## Crystals that contain ruthenium: density, volume per atom and elastic constant C13

In this exercise we work with 11 crystals that contain ruthenium, whose density, volume per atom and elastic constant C13 were computed at the PBEsol level in VASP.

| crystal | density (g/cm³) | volume per atom (Å³) | C13 (GPa) |
|---|---|---|---|
| LiRuN (P6_3mc) | 5.5 | 12.36 | 39.61 |
| Al4CoRh2Ru (P4mm) | 7.7 | 12.70 | 135.78 |
| Al3NiIrRu (P3m1) | 9.4 | 12.80 | 124.16 |
| Al3Ru2 (I4/mmm) | 7.0 | 13.46 | 122.55 |
| Al3PtRhRu (P4mm) | 9.9 | 13.47 | 136.11 |
| NbNiRuSi2 (I-4m2) | 7.5 | 13.65 | 157.56 |
| Ti2CuRu (P4/mmm) | 7.7 | 14.04 | 144.45 |
| Al3Ru3W2 (P-6m2) | 10.9 | 14.29 | 170.60 |
| TaNbRu6 (P4/mmm) | 12.8 | 14.29 | 239.55 |
| TaAl3Ru2 (P4mm) | 9.0 | 14.30 | 141.53 |
| TiAlRu (I4mm) | 6.7 | 14.44 | 144.27 |

If the rows are compared pairwise, the one with the higher elastic constant C13 usually also has the larger volume per atom. Against the tendency, NbNiRuSi2 combines a higher elastic constant C13 than TaAl3Ru2 (157.56 GPa against 141.53 GPa) with a volume per atom that is smaller (13.65 Å³ against 14.30 Å³). Reading down the column, TaNbRu6 has the highest elastic constant C13, 239.55 GPa, and LiRuN the lowest, 39.61 GPa.